The table below gathers 13 crystals of space group P3m1 that contain nitrogen and gives their elastic constant C11, elastic constant C12 and volume per atom, all calculated with SevenNet-0 in SevenNet.

\begin{tabular}{lrrr}
\hline
crystal & C11 (GPa) & C12 (GPa) & volume per atom (Å³) \\
\hline
YAlIn2N4 & 180.60 & 89.8 & 15.405 \\
ScGaN2 & 214.59 & 99.0 & 13.261 \\
YScInN3 & 262.05 & 111.8 & 13.042 \\
Al2Ga3InN6 & 293.90 & 127.2 & 12.019 \\
ScAlInN3 & 280.14 & 136.7 & 11.082 \\
ZrWN & 298.05 & 146.8 & 14.067 \\
YScAl2In2N6 & 275.99 & 148.5 & 11.622 \\
Ta2WCN2 & 399.36 & 159.7 & 10.972 \\
Hf2TiCN2 & 396.17 & 168.2 & 11.252 \\
Zr4Hf2CN5 & 395.22 & 183.4 & 12.241 \\
ZrVCN & 396.90 & 188.0 & 11.080 \\
ScAl4BN6 & 209.75 & 230.9 & 10.449 \\
TaWCN & 462.45 & 284.9 & 10.928 \\
\hline
\end{tabular}

The volume per atom spans a range from 10.449 Å³ for ScAl4BN6 up to 15.405 Å³ for YAlIn2N4. As a rule, crystals with a higher elastic constant C12 here have a smaller volume per atom, though the pattern is not without exceptions. The comparison between Zr4Hf2CN5 and ScAlInN3 breaks the pattern. The elastic constant C12 is 183.4 GPa for Zr4Hf2CN5 and 136.7 GPa for ScAlInN3, but the volume per atom of Zr4Hf2CN5, 12.241 Å³, is larger than the 11.082 Å³ found for ScAlInN3.